Computed band gaps for a set of crystals that contain zinc

What follows is a table of band gaps for 9 crystals that contain zinc, computed with FLEUR MaX-R8.1 at the PBE level. The calculations start from crystal structures that had previously been relaxed with PBE+D3(BJ). The column with the mean atomic mass is taken from the formula of each crystal rather than from the calculations.

```
crystal            band gap (eV)  mean atomic mass (u)
ZnAl2SnO6 (P-3m1)          0.000                    33
MgZnCl4 (P2/m)             4.363                    39
ZnCl2 (R-3m)               4.213                    45
ZnCdCl4 (P2/m)             3.688                    53
ZnSnO2 (P4mm)              1.489                    54
MgZnBr4 (P2/m)             3.318                    68
ZnSe (P4/nmm)              1.546                    72
ZnSnSe2 (R3m)              0.495                    86
MgZnI4 (P2/m)              1.972                   100
```

No clear trend connects the mean atomic mass with the band gap here. Taken together, the 3 crystals in the table that contain chlorine reach a mean band gap of 4.088 eV, while the others average 1.470 eV.